Computed values of mean nearest-neighbour distance and density for crystals of space group Pm-3n

In the following table I have gathered the mean nearest-neighbour distance and density of 14 crystals of space group Pm-3n, which were obtained from LAK calculations carried out in VASP.

| crystal | mean nearest-neighbour distance (Å) | density (g/cm³) |
|---|---|---|
| Ti3Ag | 2.678 | 5.9 |
| Ti3Sb | 2.708 | 6.1 |
| Nb3Al | 2.703 | 7.0 |
| V3Sb | 2.558 | 7.4 |
| Nb3Ge | 2.702 | 8.1 |
| Nb3Sn | 2.783 | 8.4 |
| Nb3Sb | 2.767 | 8.6 |
| Ti3Ir | 2.598 | 8.7 |
| GaMo3 | 2.580 | 9.4 |
| Nb3Pb | 2.809 | 9.9 |
| PtMo3 | 2.598 | 12.5 |
| Ta3Sb | 2.747 | 14.5 |
| Re3Si | 2.504 | 16.9 |
| Re3Sn | 2.616 | 17.1 |

For these crystals, the mean nearest-neighbour distance and the density vary without any clear connection to each other. The mean nearest-neighbour distance ranges from 2.504 Å for Re3Si, which has the smallest mean nearest-neighbour distance, up to 2.809 Å for Nb3Pb, which has the largest mean nearest-neighbour distance. For the series V3Sb 2.558 Å, Nb3Sb 2.767 Å, Ta3Sb 2.747 Å, in which a single element moves down its group, the mean nearest-neighbour distance changes irregularly rather than rising or falling throughout.